We calculated the minimum direct gaps of 13 crystals of three elements with r2SCANh. The runs were done in VASP. The table below collects the results. Before computing these properties, we relaxed each structure with r2SCAN. The mean atomic mass is not a computed result. It follows directly from the chemical formula.

| crystal | minimum direct gap (eV) | mean atomic mass (u) |
|---|---|---|
| MgZnO2 (Pmmn) | 4.571 | 30.4 |
| BeTeO4 (I-4) | 4.668 | 33.4 |
| TiRuO3 (R-3) | 1.626 | 39.4 |
| TaVO5 (P2_1/m) | 2.872 | 44.6 |
| HfTiO4 (Pmmm) | 3.138 | 48.4 |
| Rb2ZrCl6 (Fm-3m) | 4.795 | 52.8 |
| NaSrAs (half-Heusler) | 2.394 | 61.8 |
| AgBSe2 (I-42d) | 2.690 | 69.2 |
| ScPdAs (half-Heusler) | 1.224 | 75.4 |
| In3AsP2 (I-4m2) | 1.101 | 80.2 |
| TlAsS2 (R-3m) | 1.053 | 85.9 |
| Ag2GeTe3 (Cmc2_1) | 0.742 | 111.9 |
| CsNiI3 (P6_3/mmc) | 2.514 | 114.5 |

- The minimum direct gap reaches its maximum of 4.795 eV for Rb2ZrCl6. Its minimum, 0.742 eV, belongs to Ag2GeTe3.
- We observe an inverse trend between the mean atomic mass and the minimum direct gap. Exceptions may occur.
- Rb2ZrCl6 and TiRuO3 form an exception. Rb2ZrCl6 leads in mean atomic mass, with 52.8 u against 39.4 u. Its minimum direct gap is larger nonetheless, with 4.795 eV against 1.626 eV.